### Calculated values of volume per atom and density across crystals of two elements

Using VASP 6.6.1 at the r2SCAN level, we calculated the volume per atom and density of 9 crystals of two elements. The results are tabulated below. Unlike the other columns, the mean atomic mass requires no calculation, as it is fixed by the formula.

| crystal | structure | mean atomic mass (u) | volume per atom (Å³) | density (g/cm³) |
|---|---|---|---|---|
| CsCl | rock salt | 84.18 | 42.95 | 3.3 |
| Sn5C | P3m1 | 100.93 | 28.72 | 5.8 |
| AgCl | zinc blende | 71.66 | 26.80 | 4.4 |
| GaF | zinc blende | 44.36 | 21.77 | 3.4 |
| HfSi | rock salt | 103.29 | 19.04 | 9.0 |
| Cd3Pd | Cu3Au type | 110.91 | 18.67 | 9.9 |
| Zr3O | P6_3/mmc | 72.42 | 17.88 | 6.7 |
| AuPd2 | P1 | 136.60 | 15.73 | 14.4 |
| Cu2O | Pn-3m | 47.70 | 12.88 | 6.1 |

There is a broad tendency for a higher density to go with a higher mean atomic mass. The tendency does not hold for Cu2O and CsCl. The density is 6.1 g/cm³ for Cu2O and 3.3 g/cm³ for CsCl, while the mean atomic mass is 47.70 u and 84.18 u respectively, so the mean atomic mass of Cu2O is lower. Since the atoms of CsCl take up more room (42.95 Å³ per atom against 12.88 Å³ for Cu2O), CsCl ends up less dense than Cu2O, even with heavier atoms.